Using UPET at the PET-OMat-S level, we computed the substitution energy and distance to the site's neighbours of 12 point defects in crystals that contain silicon. The table collects these results.

```
crystal     crystal structure                                                              defect  substitution energy (eV)  mean distance to neighbours (Å)
ThTc2Si2               I4/mmm  Y-doped, +1.6% biaxial strain in the (001) plane, cell of 25 atoms                     0.284                           3.2923
Co2PdPtSi4                 Pm                                          Zn-doped, cell of 32 atoms                     2.114                           2.6023
Mg2Si            antifluorite                                          As-doped, cell of 24 atoms                    −0.815                           2.8272
SiP2                     Pa-3                                           C-doped, cell of 24 atoms                     1.884                           2.0287
CoSi2                fluorite                                          Ga-doped, cell of 24 atoms                     0.613                           2.3843
Si                       Ia-3                                          Ga-doped, cell of 64 atoms                     0.370                           2.4404
Si5GeN8                    Pm                                          Bi-doped, cell of 42 atoms                     7.789                           2.1273
Ba2AgSi3                 Fddd                                          As-doped, cell of 24 atoms                    −0.551                           2.5687
Mg2SiGeN4                P2_1                                          Fe-doped, cell of 32 atoms                     4.712                           1.9190
Si3N4                    P31c                                          Se-doped, cell of 28 atoms                     7.706                           1.9682
TiNbSi4                  F222                                          Zr-doped, cell of 36 atoms                     0.312                           2.7546
LaAu2Si2               I4/mmm   In-doped, −1% biaxial strain in the (001) plane, cell of 25 atoms                     0.793                           2.7087
```

The distance to the site's neighbours ranges from 1.9190 Å for Fe-doped Mg2SiGeN4 to 3.2923 Å for Y-doped ThTc2Si2. Compare the distance to the site's neighbours with the substitution energy: where the first is larger, the second is usually lower.

Compare Zn-doped Co2PdPtSi4 with Ga-doped CoSi2. Although Zn-doped Co2PdPtSi4 has the larger distance to the site's neighbours of the two (2.6023 Å against 2.3843 Å), its substitution energy of 2.114 eV is higher than the 0.613 eV of Ga-doped CoSi2. If we take only the 3 crystals that contain nitrogen, we find a mean distance to the site's neighbours of 2.0048 Å, compared with 2.6230 Å for all others.

The defect energies are for neutral defects, with atoms exchanged with the pure elements.